Crystals of four elements, electronic permittivity and elastic constant C11 from calculation

The table lists the electronic permittivity and elastic constant C11 of 10 crystals of four elements, calculated with PBE in VASP.

| crystal | structure | electronic relative permittivity | C11 (GPa) |
|---|---|---|---|
| CsRbSnCl6 | F-43m | 2.71 | 14 |
| CaLiInF6 | P-31c | 2.19 | 88 |
| Na2LiAlF6 | Fm-3m | 1.94 | 94 |
| Ba2CaWO6 | I4/m | 4.47 | 182 |
| MgZnGa4O8 | F-43m | 3.98 | 227 |
| CaNbAsO6 | P312 | 4.30 | 239 |
| AlGaCu2O4 | P-3m1 | 5.64 | 249 |
| TiSnPb2O6 | Fm-3m | 7.09 | 263 |
| LaTaGe2O8 | I-4m2 | 4.58 | 289 |
| Al2GaBN4 | P3m1 | 5.03 | 293 |

A higher electronic permittivity is mostly accompanied by a higher elastic constant C11. CsRbSnCl6 deviates from this trend: its electronic permittivity (2.71) exceeds that of Na2LiAlF6 (1.94), yet its elastic constant C11 (14 GPa) is lower than that of Na2LiAlF6 (94 GPa). AlGaCu2O4 and LaTaGe2O8 also depart from the trend. AlGaCu2O4 has the higher electronic permittivity (5.64 against 4.58), but its elastic constant C11 is lower than that of LaTaGe2O8 (249 GPa against 289 GPa). Mean electronic permittivity: 5.01 for the 6 crystals that contain oxygen, 2.97 for the rest. The highest electronic permittivity is found for TiSnPb2O6, the lowest electronic permittivity for Na2LiAlF6.